The table lists Young's modulus, transverse speed of sound and Poisson's ratio for 11 crystals that contain indium, calculated with MACE-MPA-0 in MACE.

\begin{tabular}{lrrr}
\hline
crystal & Young's modulus (GPa) & transverse speed of sound (km/s) & Poisson's ratio \\
\hline
GaIn4Sb4N (Cm) & 49.8 & 1.80 & 0.3245 \\
Li3GaIn2O6 (C2/m) & 128.7 & 3.06 & 0.2715 \\
Na5InSe2S2 (P2\_1) & 24.6 & 1.79 & 0.3158 \\
AlGaIn2O6 (R3) & 211.3 & 3.59 & 0.3039 \\
AlInAg2O4 (P-31m) & 140.2 & 2.83 & 0.3230 \\
AlIn3S6 (R3) & 69.4 & 2.42 & 0.3511 \\
InPbS2 (P4/mmm) & 55.1 & 1.80 & 0.3306 \\
Sc3InO6 (Cm) & 138.6 & 3.38 & 0.3386 \\
YGaIn2O6 (P-6m2) & 127.0 & 2.82 & 0.3551 \\
InBAsP (I2\_12\_12\_1) & 61.4 & 2.15 & 0.3481 \\
ScIn3Cu4O8 (P2/m) & 88.6 & 2.39 & 0.3682 \\
\hline
\end{tabular}

Where the Young's modulus is higher, the transverse speed of sound is mostly higher as well. Compared with Li3GaIn2O6, AlInAg2O4 has the higher Young's modulus (140.2 GPa against 128.7 GPa), yet its transverse speed of sound of 2.83 km/s is lower than the 3.06 km/s of Li3GaIn2O6. Of all entries, AlGaIn2O6 has the highest Young's modulus and Na5InSe2S2 the lowest Young's modulus, at 211.3 GPa and 24.6 GPa. The 6 crystals that contain oxygen have a mean Young's modulus of 139.1 GPa, the others one of 52.1 GPa. These calculations do not show whether all of these crystals can be made. Some exist only on paper.